Below are the mean nearest-neighbour distance and band gap of 13 sheets that contain bismuth, obtained from LAK calculations in VASP.

```
crystal,mean nearest-neighbour distance (Å),band gap (eV)
Bi2Br3Cl3,2.80,3.67
BiBr3,2.91,3.48
SrBiO2F,2.28,1.91
Bi2S3,2.81,1.67
SrBiS2F,2.58,1.40
Bi2Se3,2.94,1.39
Bi2Te3,3.16,1.25
GeBiSbTeSe3,2.90,1.19
GeBiSbSe4,2.87,1.13
GeBiSbTe3Se,3.02,1.03
BiSbTe2Se,3.07,1.03
GeBiSbTe4,3.07,1.00
GeBi2Te4,3.07,0.59
```

Bi2Br3Cl3 has the largest band gap in the table, at 3.67 eV, and GeBi2Te4 the smallest, at 0.59 eV. Crystals with a larger mean nearest-neighbour distance tend to have a smaller band gap. One departure from this trend concerns Bi2Te3 and GeBiSbTe3Se. Although the mean nearest-neighbour distance of Bi2Te3 is larger (3.16 Å versus 3.02 Å), its band gap is larger (1.25 eV versus 1.03 eV). Of the crystals listed, 6 contain tellurium. Their band gap averages 1.01 eV, that of the others 2.09 eV.